Crystals of space group R-3m: calculated minimum optical phonon frequency and Fermi velocity

The values in the table were obtained from vdW-DF-cx calculations in SIESTA and cover the minimum optical phonon frequency and Fermi velocity of 7 crystals of space group R-3m.

| crystal | min. optical phonon at Γ (cm⁻¹) | mean Fermi velocity (×10⁵ m/s) |
|---|---|---|
| GaInBi2 | 48.81 | 9.480 |
| HfTaC2 | 126.99 | 7.473 |
| TaNbC2 | 104.78 | 7.424 |
| HgPbTe2 | 49.26 | 6.052 |
| Ca2N | 173.87 | 4.878 |
| Ca2P | 155.10 | 3.164 |
| Ca2O | 129.19 | 2.324 |

GaInBi2 gave the highest Fermi velocity of all the crystals listed (9.480 ×10⁵ m/s), and Ca2O gave the lowest Fermi velocity (2.324 ×10⁵ m/s). On the whole, the Fermi velocity was lower where the minimum optical phonon frequency was higher, although the tendency was not strict. HfTaC2 did not follow this tendency. Its minimum optical phonon frequency was higher than that of HgPbTe2 (126.99 cm⁻¹ against 49.26 cm⁻¹), yet its Fermi velocity was higher, at 7.473 ×10⁵ m/s against 6.052 ×10⁵ m/s. Another exception was found for Ca2N and Ca2O. Although the minimum optical phonon frequency of Ca2N was higher (173.87 cm⁻¹, compared with 129.19 cm⁻¹ for Ca2O), its Fermi velocity of 4.878 ×10⁵ m/s was higher than the 2.324 ×10⁵ m/s of Ca2O. We compared the 3 crystals that contain calcium with the rest: their mean Fermi velocity was 3.455 ×10⁵ m/s, compared with 7.607 ×10⁵ m/s for the others. GaInBi2 and HgPbTe2 had nearly the same minimum optical phonon frequency (48.81 cm⁻¹ and 49.26 cm⁻¹) but a clearly different Fermi velocity: 9.480 ×10⁵ m/s against 6.052 ×10⁵ m/s.